## Calculated band gap, lattice parameter a and density in crystals of space group F-43m that contain phosphorus

Here 6 crystals of space group F-43m that contain phosphorus are listed with band gap, lattice parameter a and density. These values were calculated in the unnamed code with PBEsol.

```
crystal   band gap (eV)   a (Å)  density (g/cm³)
Al6GaBP8           1.02  10.711             2.65
GaAlP2             1.42  10.912             3.24
Ga8SbP7            0.76  11.050             4.41
Ga2AsP             0.97  11.096             4.77
Ga2SbP             0.00  11.569             5.01
Ga8Sb7P            0.00  12.059             5.46
```

The table shows a tendency. As the band gap grows, the density mostly falls. Compare GaAlP2 with Al6GaBP8. The band gap of GaAlP2 is larger: 1.42 eV against 1.02 eV. The density of GaAlP2 is higher: 3.24 g/cm³ against 2.65 g/cm³. The mean band gap is 0.25 eV for crystals that contain antimony. There are 3 of them. The remaining crystals average 1.14 eV.